Below are the minimum direct gap and electron affinity of 15 films with (10-10) faces. These were computed, not measured. We used PBE as run in SIESTA 5.4.2.

| crystal | crystal structure | film | minimum direct gap (eV) | electron affinity (eV) |
|---|---|---|---|---|
| Pb3Te2S(10-10) | P-3m1 | 15.6 Å | 0.56 | 3.8 |
| Zn4TeSe3(10-10) | – | 14 Å, Te at the surface | 0.97 | 3.7 |
| InP(10-10) | wurtzite | 7.3 Å | 1.27 | 3.8 |
| ZnTe(10-10) | wurtzite | 3.8 Å | 2.23 | 3.2 |
| HgTe(10-10) | P3_121 | 10.9 Å | 1.13 | 4.0 |
| AlAuO2(10-10) | P6_3/mmc | 7.6 Å | 1.58 | 4.6 |
| ZrHfC2(10-10) | R-3m | 3.8 Å | 0.47 | 2.9 |
| ZnSe(10-10) | – | 14 Å, Se at the surface | 1.70 | 4.0 |
| AlN(10-10) | wurtzite | 5.4 Å | 2.72 | 3.0 |
| Na2MgSn(10-10) | P6_3/mmc | 4.3 Å | 0.27 | 2.1 |
| MgTe(10-10) | wurtzite | 4.0 Å | 2.96 | 2.8 |
| GaSb(10-10) | wurtzite | 15.2 Å | 0.48 | 3.9 |
| MgS(10-10) | P6_3mc | 10.5 Å | 0.18 | 3.9 |
| SiC(10-10) | wurtzite | 10.7 Å, H-capped | 3.00 | 2.2 |
| TiSiC2(10-10) | P6_3mc | 13.8 Å | 0.31 | 2.7 |

We looked for a link between electron affinity and minimum direct gap. The table showed none that was clear.